Calculated band gap and mean nearest-neighbour distance for crystals of space group P3m1 that contain arsenic

In this exercise we look at 12 crystals of space group P3m1 that contain arsenic. Their band gap and mean nearest-neighbour distance were calculated with HSE06, using the unnamed code, and are listed in the table.

```
crystal      band gap (eV)  mean nearest-neighbour distance (Å)
Al2Ga4As3P3           1.82                               2.3980
AlIn5As3P3            1.09                               2.5436
AlB3As3N              0.00                               1.9519
AlIn3As4              0.82                               2.5707
AlB2SbAs2             1.01                               2.2041
AlGa3As3N             0.00                               2.2649
AlIn3As3N             0.00                               2.4016
GaB2SbAs2             1.00                               2.1463
In4AsP3               1.05                               2.5686
AlIn5As3N3            0.00                               2.2913
Al2InSb2As            0.42                               2.6329
AlIn5Sb3As3           0.00                               2.6684
```

- The mean nearest-neighbour distance of Al2Ga4As3P3 (2.3980 Å) is close to that of AlIn3As3N (2.4016 Å). Their band gap, however, differs clearly: 1.82 eV for Al2Ga4As3P3, 0.00 eV for AlIn3As3N.
- The mean nearest-neighbour distance and the band gap show no clear relation in this table.
- A mean band gap of 1.32 eV is found for the 3 crystals that contain phosphorus, and one of 0.36 eV for the others.